**Calculated density and volume per atom of crystals of the CsCl type**

For 12 crystals of the CsCl type, the table lists density and volume per atom. These are calculated values, obtained with TPSS in VASP 6.6.1. The mean atomic masses come straight from the chemical formulae rather than from the calculations.

| crystal | density (g/cm³) | volume per atom (Å³) | mean atomic mass (u) |
|---|---|---|---|
| RuSi | 8.6 | 12.47 | 64.58 |
| VRu | 9.5 | 13.33 | 76.01 |
| AlRh | 8.1 | 13.34 | 64.95 |
| AlRu | 7.9 | 13.38 | 64.03 |
| TiRu | 8.6 | 14.35 | 74.47 |
| TaRu | 14.9 | 15.74 | 141.01 |
| NbRu | 10.1 | 15.90 | 96.99 |
| AuPt | 19.8 | 16.41 | 196.03 |
| AuW | 19.0 | 16.63 | 190.41 |
| MgAu | 10.4 | 17.74 | 110.64 |
| YIr | 11.8 | 19.86 | 140.56 |
| InI | 5.5 | 36.34 | 120.86 |

On the whole, crystals with a larger volume per atom also have a higher mean atomic mass, though not without exceptions. Take InI and AuPt, which do not fit: the volume per atom of InI is larger (36.34 Å³, against 16.41 Å³ for AuPt), whilst its mean atomic mass is lower (120.86 u, against 196.03 u). The volume per atom ranges from 12.47 Å³ for RuSi up to 36.34 Å³ for InI. If you take the 6 crystals that contain ruthenium, their mean volume per atom comes to 14.20 Å³, against 20.05 Å³ for the remainder.